Results for yttrium-doped crystals: change in volume per atom and distance to the site's neighbours

For 9 yttrium-doped crystals, we calculated the change in volume per atom and distance to the site's neighbours with PBE, using Quantum ESPRESSO. The results are collected in the table below.

```
crystal	crystal structure	defect	change in volume (%)	mean distance to neighbours (Å)
Zr3HfO8	I-42m	Y-doped, cell of 24 atoms	2.5	2.27
ZrHfO4	P2_1	Y-doped, cell of 24 atoms	2.2	2.29
ZrO2	P4_2/nmc	Y-doped, cell of 24 atoms	2.0	2.28
HfZn2O4	spinel	Y-doped, cell of 28 atoms	1.5	2.14
Sc2GaIn3N6	P4mm	Y-doped, cell of 48 atoms	1.2	2.38
SrTiO3	P4mm	Y-doped, cell of 30 atoms	-0.8	2.70
SrIn2	P6_3/mmc	Y-doped, cell of 24 atoms	-1.9	3.59
SrPd2Ge2	I4/mmm	Y-doped, cell of 25 atoms	-2.0	3.41
BaSrF4	R-3m	Y-doped, cell of 24 atoms	-4.0	2.33
```

Y-doped SrIn2 has the largest distance to the site's neighbours in the table, at 3.59 Å, and Y-doped HfZn2O4 has the smallest distance to the site's neighbours, at 2.14 Å. The change in volume per atom and the distance to the site's neighbours largely run against each other here: a larger change in volume per atom usually comes with a smaller distance to the site's neighbours. One exception is given by Y-doped ZrHfO4 and Y-doped HfZn2O4: the change in volume per atom is larger for Y-doped ZrHfO4 (2.2 %) than for Y-doped HfZn2O4 (1.5 %), while the distance to the site's neighbours is larger for Y-doped ZrHfO4 (2.29 Å) than for Y-doped HfZn2O4 (2.14 Å). Another case runs against the tendency as well. Although the change in volume per atom of Y-doped SrTiO3 (-0.8 %) is larger than that of Y-doped BaSrF4 (-4.0 %), the distance to the site's neighbours of Y-doped SrTiO3 is larger than that of Y-doped BaSrF4, with 2.70 Å against 2.33 Å. Averaged over the 4 crystals that contain strontium, the distance to the site's neighbours is 3.01 Å. For the remaining crystals it is 2.27 Å.